### Computed band gap and formation energy, crystals of space group R-3 that contain oxygen

The table below gives calculated band gap and formation energy for 18 crystals of space group R-3 that contain oxygen, obtained with PBE as implemented in ABINIT 10.8.3. Please note that the mean atomic mass is fixed by the formula alone and is not one of the calculated quantities.

| crystal | band gap (eV) | mean atomic mass (u) | formation energy (eV/atom) |
|---|---|---|---|
| Li6MoO6 | 2.6 | 17.97 | −2.0017 |
| CaMgC2O6 | 5.1 | 18.44 | −2.1653 |
| K2SnH6O6 | 3.7 | 19.93 | −1.3281 |
| CaMgSi2O6 | 5.2 | 21.65 | −2.7352 |
| ScAlO3 | 4.5 | 23.99 | −3.1971 |
| Al3GaO6 | 4.5 | 24.67 | −2.6828 |
| LiAsO3 | 3.5 | 25.97 | −1.5328 |
| LiNbO3 | 4.0 | 29.57 | −2.5401 |
| ScGaO3 | 4.2 | 32.54 | −2.6119 |
| ZnGeO3 | 2.2 | 37.20 | −1.5227 |
| HfMoH2O6 | 1.5 | 37.24 | −1.7717 |
| HfTeH2O6 | 2.6 | 40.41 | −1.3963 |
| Na2TaNbO6 | 2.3 | 41.58 | −2.5645 |
| ZnSnO3 | 1.3 | 46.42 | −1.4497 |
| MgOsO3 | 0.0 | 52.51 | −1.4787 |
| TaNbAg2O6 | 1.5 | 58.56 | −1.8999 |
| KBiO3 | 1.2 | 59.21 | −1.1156 |
| Ba2TaBiO6 | 2.7 | 76.06 | −2.5211 |

- The highest formation energy in the table belongs to KBiO3 (−1.1156 eV/atom), and the lowest to ScAlO3 (−3.1971 eV/atom).
- There is a broad tendency for a higher formation energy to go with a smaller band gap.
- K2SnH6O6 and TaNbAg2O6 go against this tendency. The formation energy of K2SnH6O6 is higher (−1.3281 eV/atom compared with −1.8999 eV/atom), but its band gap, at 3.7 eV, is larger than the 1.5 eV of TaNbAg2O6.
- Splitting the table, the 3 crystals that contain hydrogen average −1.4987 eV/atom in formation energy, and the remainder −2.1346 eV/atom.

PBE tends to give band gaps smaller than those measured.